This table covers 6 films that contain aluminium. It shows minimum direct gap, electron affinity and ionisation energy. These were computed with PBE, using CP2K 2026.2. The crystal structures were relaxed beforehand with r2SCAN.

```
crystal         crystal structure    film  minimum direct gap (eV)  electron affinity (eV)  ionisation energy (eV)
LuScAlN3(010)                Imm2   9.0 Å                     0.62                     2.9                    3.50
ScAlIn2N4(010)                 Cm   3.4 Å                     1.83                     3.0                    4.74
AlP(10-10)               wurtzite  10.0 Å                     2.12                     4.0                    5.93
AlGa2As3(100)                Imm2   8.0 Å                     1.30                     4.0                    5.09
Al3AsPN(11-20)               P3m1   3.7 Å                     1.66                     4.0                    5.66
NbAlO4(010)                  Pbcn  11.3 Å                     2.79                     4.1                    6.79
```

The ionisation energy ranges from 3.50 eV for LuScAlN3(010) to 6.79 eV for NbAlO4(010). Compare electron affinity and ionisation energy. In most cases, the crystal with the larger electron affinity also has the higher ionisation energy. Group the crystals. 3 of them contain nitrogen, with a mean ionisation energy of 4.63 eV. The others give a mean of 5.94 eV.